### Minimum optical phonon frequency, volume per atom and maximum zone-centre phonon frequency without LO shift for a set of crystals of four elements

Here are the minimum optical phonon frequency, volume per atom and maximum zone-centre phonon frequency without LO shift for 7 crystals of four elements. All values were calculated with PET-MAD-S 1.6, using UPET 0.3.1.

```
crystal            min. optical phonon at Γ (cm⁻¹)  volume per atom (Å³)  max. phonon at Γ, no LO shift (cm⁻¹)
PbSb2P2I2 (R3m)                              -45.3                  29.3                                 285.3
Al2In3Sb4N (R3m)                            -210.1                  28.7                                 535.1
Li2PbBiP (P4mm)                               34.6                  24.7                                 426.8
AlSbP2Br2 (P2/m)                             -81.8                  24.1                                 459.9
Be3CdHgSe5 (Imm2)                             30.1                  21.5                                 537.6
Ta2NbAsO10 (Amm2)                             51.3                  15.9                                1025.4
YAlGa2N4 (Cm)                                117.5                  12.7                                 744.2
```

Of all the crystals here, PbSb2P2I2 has the largest volume per atom (29.3 Å³), while YAlGa2N4 has the smallest (12.7 Å³). The maximum zone-centre phonon frequency without LO shift and the volume per atom mostly move in opposite directions here: when the maximum zone-centre phonon frequency without LO shift is higher, the volume per atom tends to be smaller.

Al2In3Sb4N and Li2PbBiP go against this. The maximum zone-centre phonon frequency without LO shift of Al2In3Sb4N is higher (535.1 cm⁻¹ against 426.8 cm⁻¹), but its volume per atom is larger than that of Li2PbBiP (28.7 Å³ against 24.7 Å³). For the 3 crystals that contain antimony, the average volume per atom is 27.4 Å³. For all the others it is 18.7 Å³. A negative entry in the phonon frequencies is not an error. It marks an imaginary frequency, which means this form of the structure is not stable.